**Table of crystals that contain lanthanum with formation energy and band gap**

For 6 crystals that contain lanthanum I ran r2SCAN calculations in VASP. The table gives the resulting formation energy and band gap. Unlike the other columns, the mean atomic mass needs no calculation. The formula gives it.

<table>
<tr><th>crystal</th><th>structure</th><th>mean atomic mass (u)</th><th>formation energy (eV/atom)</th><th>band gap (eV)</th></tr>
<tr><td>La2B4BrClO8</td><td>P1</td><td>35.28</td><td>-2.96</td><td>4.5</td></tr>
<tr><td>BaNaLaTeO6</td><td>F-43m</td><td>52.28</td><td>-2.48</td><td>3.6</td></tr>
<tr><td>LaCuO3</td><td>cubic perovskite</td><td>50.09</td><td>-2.28</td><td>0.0</td></tr>
<tr><td>NaLaTe2</td><td>R-3m</td><td>104.27</td><td>-1.68</td><td>1.8</td></tr>
<tr><td>LaScB2Se6</td><td>R-3</td><td>67.93</td><td>-1.06</td><td>1.8</td></tr>
<tr><td>LaCoGe2</td><td>Cmcm</td><td>85.78</td><td>-0.68</td><td>0.0</td></tr>
</table>

Crystals with a higher formation energy mostly have a smaller band gap. LaScB2Se6 and LaCuO3 go against this. LaScB2Se6 has the higher formation energy (-1.06 eV/atom against -2.28 eV/atom), yet its band gap is larger: 1.8 eV against 0.0 eV.